# Density and mean nearest-neighbour distance of crystals of space group I4/mmm that contain silicon

Below are density and mean nearest-neighbour distance for 10 crystals of space group I4/mmm that contain silicon. These are calculated values, obtained with PET-OMat-S in UPET.

```
crystal   density (g/cm³)  mean nearest-neighbour distance (Å)
Ca2SiO4              3.75                                 1.96
DyNi2Si2             7.49                                 2.45
Pt2Si               14.71                                 2.49
NdMn2Si2             6.26                                 2.52
Si2Ge                4.23                                 2.67
Si2Sn                4.89                                 2.70
Si2Pb                6.87                                 2.72
ThSi2                7.87                                 2.73
SrHg2Si2             7.68                                 2.76
SrIn2Si2             4.94                                 2.79
```

SrIn2Si2 and Ca2SiO4 mark the two ends of the mean nearest-neighbour distance range. The value is 2.79 Å for SrIn2Si2 and 1.96 Å for Ca2SiO4. We find no clear trend of the density with the mean nearest-neighbour distance in this set. Compare Pt2Si (mean nearest-neighbour distance 2.49 Å, density 14.71 g/cm³) with NdMn2Si2 (mean nearest-neighbour distance 2.52 Å, density 6.26 g/cm³). The mean nearest-neighbour distances are close, the densities clearly differ. Consider Si2Ge 2.67 Å, Si2Sn 2.70 Å, Si2Pb 2.72 Å. Only one element differs, moving down a group, and the mean nearest-neighbour distance rises throughout.